We calculated the band gaps of 7 crystals that contain calcium with LDA, using FLEUR, and collected the results in this table. For the structures, we relied on a prior relaxation with r2SCAN+D3(BJ). The mean atomic mass column comes straight from the chemical formula, not from the calculations.

```
crystal     structure  band gap (eV)  mean atomic mass (u)
Ca2N             R-3m          0.000                  31.4
Ca2P             R-3m          0.000                  37.0
CaAg2H2Cl2     P4/mmm          0.000                  47.0
Na2CaH2Cl2     P4/mmm          2.303                  22.7
Rb2CaH2Cl2     P4/mmm          3.363                  40.6
Cs2CaH2Cl2     P4/mmm          3.449                  54.1
CaMg2Cl6         C2/m          4.757                  33.5
```

Knowing the mean atomic mass of a crystal here doesn't tell you much about its band gap.

As usual with LDA, the calculated band gaps are likely smaller than measured ones. Calculations like these don't show whether all of these crystals can actually be made, and some of them exist only on paper.